We calculated the band gap and mean nearest-neighbour distance of 8 crystals that contain lithium. The calculations used PBE and were run in VASP. Calculated with PBE, band gaps tend to fall below measured values.

| crystal | structure | band gap (eV) | mean nearest-neighbour distance (Å) |
|---|---|---|---|
| LiMg2 | R32 | 0.00 | 3.098 |
| Na4LiBr5 | I4/mmm | 4.07 | 2.898 |
| Na2LiS3 | Amm2 | 0.64 | 2.472 |
| Li6Br3N | I4/m | 2.25 | 2.148 |
| LiScMn2O4 | Pmmm | 0.00 | 2.000 |
| LiTaN2 | R-3m | 1.31 | 1.929 |
| Li7InO4 | C2/m | 0.76 | 1.870 |
| LiNbGeO5 | Pnma | 3.53 | 1.811 |

Across these crystals, the mean nearest-neighbour distance says little about the band gap. Of all crystals in the table, LiMg2 has the largest mean nearest-neighbour distance and LiNbGeO5 the smallest.